# Crystals that contain tellurium: formation energy, minimum direct gap and effective electron mass

The formation energy, minimum direct gap and effective electron mass shown below were not measured but calculated, with PBEsol in SIESTA 5.4.2, for 9 crystals that contain tellurium.

| crystal | formation energy (eV/atom) | minimum direct gap (eV) | electron mass (mₑ) |
|---|---|---|---|
| Zn4PbTe5 (R3m) | -0.213 | 1.2 | 0.655 |
| RbLuTe2 (R-3m) | -1.369 | 2.0 | 0.413 |
| CsRbTeI6 (F-43m) | -1.136 | 1.4 | 0.231 |
| Mg3Te2Se (P-3m1) | -0.974 | 1.5 | 0.225 |
| Mg6Te3SeS2 (Cm) | -1.073 | 2.1 | 0.197 |
| NaSbTeSe (R3m) | -0.571 | 1.2 | 0.147 |
| Zn6TeSe4S (P3m1) | -0.553 | 0.4 | 0.095 |
| Cd6TeSe5 (R3) | -0.502 | 0.6 | 0.061 |
| Cd5Te4Se (I-4) | -0.360 | 0.7 | 0.058 |

In most cases, the crystal with the higher formation energy of a pair is also the one whose minimum direct gap is smaller, so one property tends to fall as the other rises. We should not expect the rule to hold for every pair. For Zn4PbTe5 and Zn6TeSe4S, the formation energy values are -0.213 eV/atom and -0.553 eV/atom, so Zn4PbTe5 has the higher one, but the minimum direct gap values are 1.2 eV and 0.4 eV, and the minimum direct gap of Zn4PbTe5 is larger. Reading down the column, we find that the formation energy is highest for Zn4PbTe5, at -0.213 eV/atom, and lowest for RbLuTe2, at -1.369 eV/atom.